**Volume per atom, density and density of states near the Fermi level for a set of crystals that contain germanium**

The entries in the table are the volume per atom, density and density of states near the Fermi level of 7 crystals that contain germanium, computed with r2SCAN in VASP. The column with the mean atomic mass is taken from the formula of each crystal rather than computed.

```
crystal       structure  volume per atom (Å³)  mean atomic mass (u)  density (g/cm³)  DOS within 0.2 eV of the Fermi level (states/eV per atom)
SiGe2Sn          P6_3mc                  25.1                  73.0              4.8                                                      0.019
Ge5Sn2C             R3m                  22.5                  76.6              5.6                                                      0.072
ZnAu2GeSe2S2       Fmm2                  22.8                  94.3              6.9                                                      0.039
HfGeSnC            P3m1                  19.5                  95.5              8.1                                                      0.469
GeSn           wurtzite                  28.7                  95.7              5.5                                                      0.016
Pt4Si3Ge             Pm                  15.4                 117.2             12.6                                                      0.223
Ir6Si2Ge            P-6                  14.3                 142.5             16.5                                                      0.931
```

- Of the crystals listed, Ir6Si2Ge has the highest density of states near the Fermi level, 0.931 states/eV per atom, and GeSn the lowest, 0.016 states/eV per atom.
- As a rule, though not always, a crystal with a higher density of states near the Fermi level has a smaller volume per atom.
- The trend does not hold for HfGeSnC and Pt4Si3Ge. With 0.469 states/eV per atom, HfGeSnC has the higher density of states near the Fermi level (against 0.223 states/eV per atom for Pt4Si3Ge), but its volume per atom is larger: 19.5 Å³ against 15.4 Å³.